I used VASP with rev-vdW-DF2 to calculate the volume per atom, density and Fermi velocity of 15 crystals that contain ruthenium. The table collects the results.

| crystal | structure | volume per atom (Å³) | density (g/cm³) | mean Fermi velocity (×10⁵ m/s) |
|---|---|---|---|---|
| NbRu | CsCl type | 15.710 | 10.252 | 3.341 |
| TiTaRhRu | P4mm | 15.108 | 11.892 | 3.660 |
| Nb2AgRu | P4/mmm | 16.629 | 9.855 | 3.896 |
| Nb2CuRu | P4/mmm | 15.428 | 9.430 | 3.191 |
| PtRu2 | CdI2 type | 14.181 | 15.504 | 5.125 |
| IrRu2 | CdI2 type | 13.826 | 15.788 | 5.903 |
| TaAlRhRu | P4mm | 14.601 | 11.712 | 4.328 |
| RuSnN2 | R3m | 15.226 | 6.756 | 2.623 |
| RuSe2 | CdI2 type | 19.435 | 7.377 | 2.744 |
| TaCuRhRu | P4mm | 14.265 | 13.051 | 3.897 |
| PtRu3 | Cu3Au type | 13.942 | 14.837 | 5.722 |
| Ru3Mo | Pmmm | 14.119 | 11.736 | 4.299 |
| CuAg2Ru | P3m1 | 14.903 | 10.595 | 4.002 |
| MgRuAs2 | R3m | 23.443 | 4.874 | 3.334 |
| RuS2 | CdI2 type | 16.634 | 5.497 | 2.262 |

The density and the volume per atom tend to move in opposite directions, with some exceptions. I note Nb2AgRu and RuSnN2 as one departure from the rule. The density of Nb2AgRu (9.855 g/cm³) is higher than that of RuSnN2 (6.756 g/cm³), and still its volume per atom, 16.629 Å³, is larger than 15.226 Å³. I find Nb2AgRu to be denser than RuSnN2 despite its larger volume per atom. Its atoms are heavier on average (98.69 u against 61.95 u), and that accounts for the difference. TiTaRhRu and TaAlRhRu also go against the tendency: TiTaRhRu has the higher density (11.892 g/cm³ against 11.712 g/cm³), yet its volume per atom is larger than that of TaAlRhRu (15.108 Å³ against 14.601 Å³). Of the crystals listed, IrRu2 has the highest density (15.788 g/cm³) and MgRuAs2 the lowest density (4.874 g/cm³).